# A table of work function and surface energy for films that contain nitrogen

The values in the following table, the work function and surface energy of 17 films that contain nitrogen, were obtained from PBEsol calculations in VASP 6.6.1.

```
crystal,crystal structure,film,work function (eV),surface energy (J/m²)
TaNb2N3(010),Amm2,7.3 Å,4.232,3.28
Ti2Mo2CN(100),Imm2,6.3 Å,3.842,2.24
AlIn4N5(110),C2/m,6.1 Å,4.769,1.84
ScInN2(010),C2/m,4.9 Å,4.141,2.40
Zr2NbN3(10-10),P-3m1,8.3 Å,3.748,2.73
ZrTiN2(10-10),R-3m,5.4 Å,3.819,2.89
ZrNb3C2N2(11-20),P3m1,4.6 Å,3.752,3.15
HfNbN2(001),Pmmn,10.5 Å,3.706,2.47
Hf2CN(110),P4/mmm,6.8 Å,2.902,1.84
Zr2Hf2CN3(11-20),R3m,6.4 Å,3.286,3.18
Ta3CN2(010),Cm,8.9 Å,4.494,3.22
Y2Sc2InN5(100),C2/m,14.3 Å,3.367,3.07
Zr2Ti2CN3(11-20),R3m,6.3 Å,3.192,3.00
ZrN(110),rock salt,11.2 Å,2.854,2.88
Ti3Nb2N5(001),Immm,15.2 Å,3.517,2.79
VWCN(11-20),R3m,7.5 Å,4.314,2.53
TiNbN2(11-20),P-6m2,5.8 Å,4.010,2.88
```

Although the surface energy of Zr2Hf2CN3(11-20) (3.18 J/m²) is close to that of Ta3CN2(010) (3.22 J/m²), their work functions differ clearly: 3.286 eV against 4.494 eV. For these crystals, there is no evident connection between the surface energy and the work function.